This table gathers calculated values of minimum direct gaps for 10 crystals that contain sulfur. The calculations used PBEsol0 and were run in VASP 6.6.1. The geometries used here come from earlier relaxations with PBE. We list the mean atomic mass for reference. It follows from the formula.

```
crystal           mean atomic mass (u)  minimum direct gap (eV)
ZnCdSeS (P3m1)                      72                      2.3
Cs4SnS4 (P-43m)                     87                      3.9
GeSn4Te4S (R3m)                    109                      0.9
ZnCdHg2S4 (Cm)                      88                      1.9
CdPbSeS (R3m)                      108                      2.6
PbAs2S4 (Pnma)                      69                      2.2
In8Te6SeS (Cmm2)                   112                      1.1
HgS (wurtzite)                     116                      0.9
CdHgSeS (P3m1)                     106                      1.2
Cd4HgS5 (I-4m2)                     81                      2.0
```

Crystals with a larger minimum direct gap tend to have a lower mean atomic mass. Compare Cs4SnS4 and PbAs2S4: the minimum direct gap is larger for Cs4SnS4 (3.9 eV against 2.2 eV), while the mean atomic mass of Cs4SnS4 is higher (87 u against 69 u).